**The mean nearest-neighbour distance and density of crystals that contain zirconium**

For 11 crystals that contain zirconium, the mean nearest-neighbour distance and density were calculated with PET-OMAD-S, using UPET. The table collects the results. Unlike the other columns, the mean atomic mass comes from the chemical formula, not from the calculations.

| crystal | structure | mean nearest-neighbour distance (Å) | mean atomic mass (u) | density (g/cm³) |
|---|---|---|---|---|
| ZrTaGe2 | Pmm2 | 2.74 | 104.36 | 9.849 |
| ZrPbSeO2 | P4mm | 2.28 | 81.88 | 7.104 |
| ZrHf2SiO8 | Cm | 1.88 | 50.36 | 6.784 |
| Zr3Ti2VC6 | C2/m | 2.19 | 41.03 | 6.160 |
| Ba3ZrTi2O9 | Pmm2 | 2.11 | 49.53 | 6.116 |
| Zr6Al5Ga | C2/m | 2.95 | 62.66 | 5.578 |
| ZrHfS4 | P-4m2 | 2.51 | 66.33 | 5.526 |
| ZrNb3Si2C6 | P3m1 | 1.99 | 41.51 | 5.253 |
| ZrSi2GeO8 | C2/m | 1.83 | 29.00 | 5.120 |
| ZrTi2VSi4 | Pmmm | 2.58 | 43.78 | 4.984 |
| SrCaZrTiO6 | P-42c | 2.08 | 36.28 | 4.878 |

Of all entries, ZrTaGe2 shows the highest density and SrCaZrTiO6 the lowest density. In general, the mean atomic mass is higher where the density is higher, though not in every case. The tendency does not hold for Zr3Ti2VC6 and ZrHfS4. The density of Zr3Ti2VC6 is higher (6.160 g/cm³ against 5.526 g/cm³), but its mean atomic mass is lower (41.03 u against 66.33 u). Volume per atom: 19.932 Å³ for ZrHfS4, 11.062 Å³ for Zr3Ti2VC6. This explains why ZrHfS4 is less dense than Zr3Ti2VC6 even with the heavier atoms, because density is mass per atom divided by volume per atom.